### Density of states near the Fermi level and mean nearest-neighbour distance of crystals that contain lead

For 11 crystals that contain lead we calculated the density of states near the Fermi level and mean nearest-neighbour distance with PBE, running the unnamed code, and the results are summarised below. Unlike the other columns, the mean atomic mass comes straight from the formula rather than from the calculations.

\begin{tabular}{lrrrr}
\hline
crystal & structure & DOS within 0.2 eV of the Fermi level (states/eV per atom) & mean nearest-neighbour distance (Å) & mean atomic mass (u) \\
\hline
Pt5PbSb & P4/mmm & 0.68 & 2.84 & 186.34 \\
ZnPb3 & I4/mmm & 0.54 & 3.42 & 171.74 \\
Ga2PbTe4 & I-4m2 & 0.65 & 2.79 & 122.44 \\
GePb3C2 & P3m1 & 0.26 & 2.40 & 119.71 \\
TiRuPb2O6 & P4/mmm & 0.36 & 2.13 & 65.93 \\
BaSrSnPbO6 & Pmm2 & 0.05 & 2.23 & 64.69 \\
SrRu2PbO6 & P4mm & 0.53 & 2.15 & 59.30 \\
HfTi2PbO6 & R32 & 0.45 & 2.04 & 57.74 \\
Si3SnPbC3 & P3m1 & 0.21 & 2.04 & 55.77 \\
Sc2CdPbO6 & P-6m2 & 0.11 & 2.12 & 50.55 \\
ZrTi2PbO6 & P4/mmm & 0.63 & 2.09 & 49.02 \\
\hline
\end{tabular}

For Pt5PbSb and Ga2PbTe4 the mean nearest-neighbour distance is almost equal (2.84 Å, 2.79 Å), whereas the mean atomic mass is 186.34 u for one and 122.44 u for the other. In most cases a crystal with a larger mean nearest-neighbour distance also has a higher mean atomic mass. The tendency does not hold for Sc2CdPbO6 against HfTi2PbO6: the mean nearest-neighbour distance is larger for Sc2CdPbO6 (2.12 Å against 2.04 Å), whereas its mean atomic mass is lower (50.55 u against 57.74 u).

Whether each of these crystals can actually be made is not something these calculations show. Some exist only on paper.